Here are calculated mean nearest-neighbour distance, band gap and formation energy for 17 crystals that contain sulfur. The calculations were done with r2SCAN+D3(BJ)-ATM in the unnamed plane-wave code.

```
crystal	mean nearest-neighbour distance (Å)	band gap (eV)	formation energy (eV/atom)
La4SeS3 (Pm-3m)	2.96	0.0	-2.4539
Mg4Se3S (Pm-3m)	2.69	2.6	-1.5386
SrSnS2 (P2_1/c)	2.69	1.5	-1.5703
Sn3Se4S2 (C2/m)	2.63	1.2	-0.4854
Ga3In5Te2Se2S4 (P3m1)	2.57	0.4	-0.6109
Ga2Tl2Se3S (P3m1)	2.55	0.5	-0.4318
GeSn2Se3S3 (P31m)	2.52	0.9	-0.3990
TiSnSe2S2 (Pm)	2.51	0.0	-0.9080
Zr2S3O (Pmc2_1)	2.41	0.2	-2.2035
LaAgSO (P3m1)	2.41	0.3	-1.9500
WS2 (R3m)	2.41	1.2	-0.9972
ZrTiSe3S3 (Pm)	2.39	0.8	-1.2248
Ta2S5 (C2/c)	2.30	0.6	-1.0032
BaPdS2O (Cmcm)	2.28	0.0	-1.2555
SrPdS2O (Cmcm)	2.24	0.0	-1.2003
VCu3S4 (P-43m)	2.23	1.2	-0.7545
H16C11S2 (P-1)	1.18	1.8	-0.1199
```

The largest mean nearest-neighbour distance in the table belongs to La4SeS3 (2.96 Å), the smallest to H16C11S2 (1.18 Å). Knowing the mean nearest-neighbour distance of a crystal here tells you little about its formation energy. Zr2S3O and ZrTiSe3S3 are close in mean nearest-neighbour distance, at 2.41 Å and 2.39 Å, yet their formation energies are −2.2035 eV/atom and −1.2248 eV/atom.